**Densities of states near the Fermi level of crystals of space group P-3m1**

For 10 crystals of space group P-3m1, densities of states near the Fermi level were calculated with rSCAN in GPAW, and the table gives the results. All calculations use structures relaxed with PBE. Unlike the other columns, mean atomic mass is taken from the formula, not calculated.

\begin{tabular}{lrr}
\hline
crystal & mean atomic mass (u) & DOS within 0.2 eV of the Fermi level (states/eV per atom) \\
\hline
AlAgTe2 & 97.51 & 0.104 \\
Ga3Ni2 & 65.31 & 0.261 \\
LiAg2 & 74.23 & 0.276 \\
HgSn2Te2Se & 128.70 & 0.279 \\
Hf2CrN3 & 75.17 & 0.286 \\
Hg3Bi2 & 203.95 & 0.320 \\
NiAuSn2 & 123.27 & 0.445 \\
Au3Bi2 & 201.77 & 0.459 \\
Co3Ni2Cu & 59.62 & 0.875 \\
Co3Ni2Ag & 67.01 & 0.981 \\
\hline
\end{tabular}

At the ends of the density of states near the Fermi level range stand AlAgTe2, with 0.104 states/eV per atom, and Co3Ni2Ag, with 0.981 states/eV per atom. In these data, density of states near the Fermi level does not follow mean atomic mass in any clear way. The density of states near the Fermi level averages 0.640 states/eV per atom among the 4 crystals that contain nickel and 0.287 states/eV per atom among the rest.